**Calculated elastic constant C13 and net spin moment per atom of crystals of space group P4/mmm**

The table below gives the elastic constant C13 and net spin moment per atom for 11 crystals of space group P4/mmm, all of them calculated with PBEsol in the unnamed plane-wave code.

\begin{tabular}{lrr}
\hline
crystal & C13 (GPa) & net moment per atom (μB) \\
\hline
HfNbV2N4 & 105.1 & 0.1 \\
Ba2VMnO6 & 109.8 & 0.3 \\
Ca2TiFeO6 & 104.8 & 0.3 \\
TiFePb2O6 & 121.5 & 0.3 \\
MnAl2Ir & 150.9 & 0.4 \\
MgFeO2 & 37.1 & 0.7 \\
FeNi6Pt & 186.4 & 0.9 \\
MgCo3O4 & 138.2 & 1.0 \\
Mn2ZnNi & 132.9 & 1.8 \\
Fe6AuPt & 173.4 & 2.0 \\
Mn4Co3Pd & 152.3 & 2.1 \\
\hline
\end{tabular}

I observe a general tendency for the net spin moment per atom to be larger in crystals whose elastic constant C13 is higher, with some exceptions. The trend breaks down for Ba2VMnO6 relative to MgFeO2. Its elastic constant C13 is higher, at 109.8 GPa against 37.1 GPa, but its net spin moment per atom is smaller, at 0.3 μB against 0.7 μB.

Splitting the table, the 5 crystals that contain oxygen average 102.3 GPa in elastic constant C13, while the others average 150.2 GPa. The calculated elastic constant C13 is lowest for MgFeO2, with 37.1 GPa, and highest for FeNi6Pt, with 186.4 GPa.